### Volume per atom and density of states near the Fermi level of crystals of space group P3m1 that contain gold from calculation

The volume per atom and density of states near the Fermi level in this table belong to 7 crystals of space group P3m1 that contain gold and result from calculations with PBEsol in Quantum ESPRESSO 7.5.

| crystal | volume per atom (Å³) | DOS within 0.2 eV of the Fermi level (states/eV per atom) |
|---|---|---|
| InAuSe2 | 27.447 | 0.188 |
| CuAuPdSn2 | 18.482 | 0.322 |
| In2Cu2Au | 17.402 | 0.255 |
| In2Ni2Au | 16.531 | 0.518 |
| In2AuPd2 | 18.838 | 0.391 |
| AgAuPdSn2 | 20.034 | 0.315 |
| In2Co2Au | 16.533 | 1.309 |

The volume per atom and the density of states near the Fermi level mostly move in opposite directions: where the volume per atom is larger, the density of states near the Fermi level is usually lower. In2AuPd2 does not fit this tendency: its volume per atom is larger than that of In2Cu2Au (18.838 Å³ against 17.402 Å³), yet its density of states near the Fermi level is higher, 0.391 states/eV per atom against 0.255 states/eV per atom.